**Computed energy above the bulk, ionisation energy, mean nearest-neighbour distance and minimum direct gap in sheets that contain sulfur**

Calculations with rev-vdW-DF2, performed in VASP, provide the energy above the bulk, ionisation energy, mean nearest-neighbour distance and minimum direct gap of the 14 sheets that contain sulfur gathered in the following table.

| crystal | form | energy above the bulk (J/m²) | ionisation energy (eV) | mean nearest-neighbour distance (Å) | minimum direct gap (eV) |
|---|---|---|---|---|---|
| PdPt3S8 | 2 layers | 0.322 | 6.1 | 2.3950 | 0.94 |
| GaSBr | single layer | 0.242 | 6.5 | 2.4644 | 1.52 |
| Cu2WS4 | 2 layers | 0.316 | 5.9 | 2.2659 | 1.90 |
| ZrSnS4 | single layer | 0.294 | 6.7 | 2.5656 | 0.82 |
| GaS | 2 layers | 0.265 | 6.1 | 2.3506 | 1.96 |
| ZnPS3 | 2 layers | 0.297 | 6.2 | 2.1469 | 2.43 |
| As2S3 | single layer | 0.348 | 6.0 | 2.2903 | 2.18 |
| Hf4TiSnS12 | single layer | 0.321 | 6.5 | 2.5089 | 0.46 |
| HfSn2S6 | 2 layers | 0.299 | 6.7 | 2.5682 | 1.30 |
| HfSn2Se5S | single layer | 0.289 | 6.1 | 2.6606 | 0.85 |
| Pt3Se4S2 | 2 layers | 0.399 | 5.4 | 2.4549 | 0.59 |
| PtSnS4 | 3 layers | 0.307 | 6.2 | 2.4362 | 1.05 |
| SnPS3 | single layer | 0.252 | 6.0 | 2.2210 | 1.86 |
| PtS2 | 4 layers | 0.407 | 5.7 | 2.4004 | 0.96 |

Of all entries, ZnPS3 shows the largest minimum direct gap and Hf4TiSnS12 the smallest. Crystals with a larger mean nearest-neighbour distance tend to have a smaller minimum direct gap. Not every pair follows this pattern. Although GaSBr has a larger mean nearest-neighbour distance than PdPt3S8, 2.4644 Å versus 2.3950 Å, its minimum direct gap of 1.52 eV is larger than that of PdPt3S8, which is 0.94 eV. Averaged over the 4 crystals that contain platinum, the minimum direct gap is 0.89 eV, while the remaining crystals average 1.53 eV. The crystals GaSBr and Pt3Se4S2 have nearly the same mean nearest-neighbour distance, 2.4644 Å and 2.4549 Å, yet their minimum direct gaps differ clearly, at 1.52 eV and 0.59 eV.